**Calculated densities of states near the Fermi level of crystals that contain selenium**

For 7 crystals that contain selenium, the table gives the densities of states near the Fermi level obtained from WC calculations in FLEUR. All calculations start from structures previously relaxed with PBE+D3(BJ). The column of mean atomic mass needs no calculation, since it follows from the formula.

| crystal | structure | DOS within 0.2 eV of the Fermi level (states/eV per atom) | mean atomic mass (u) |
|---|---|---|---|
| ZrPtSe2S2 | P-3m1 | 0.133 | 84.73 |
| GaSbTeSe2 | R3m | 0.166 | 95.41 |
| TiPtSe2S2 | P-3m1 | 0.238 | 77.50 |
| TiSeS | P3m1 | 0.263 | 52.97 |
| TiSe2 | CdI2 type | 0.321 | 68.60 |
| TaSnSe2S2 | P2/m | 0.387 | 86.95 |
| ScTaTe2Se2 | P-6m2 | 0.888 | 106.51 |

No clear link between the density of states near the Fermi level and the mean atomic mass appears among these crystals. Among these crystals, ScTaTe2Se2 has the highest density of states near the Fermi level, at 0.888 states/eV per atom, while ZrPtSe2S2 has the lowest, at 0.133 states/eV per atom.